Table of band gaps for crystals of space group P1 that contain selenium

For 7 crystals of space group P1 that contain selenium, band gaps were calculated with PBE using VASP and are tabulated below. The mean atomic mass is not calculated but follows from the formula.

```
crystal           band gap (eV)  mean atomic mass (u)
Zn7Cu2SiSe10                1.5                    70
BeSe3                       0.7                    61
Nb2PdSe5                    0.6                    86
SnAs2Se                     0.1                    87
Zn4Ag4SiSnTe6Se4            0.0                    96
Zn2GaCu5Ge2Se10             0.0                    73
In5Bi7Te5Se7                0.0                   134
```

Crystals with a higher mean atomic mass mostly have a smaller band gap. Compared with Zn2GaCu5Ge2Se10, SnAs2Se has the higher mean atomic mass (87 u against 73 u), yet its band gap of 0.1 eV is larger than the 0.0 eV of Zn2GaCu5Ge2Se10. Some of these crystals exist only on paper, and calculations of this kind do not show which can be made.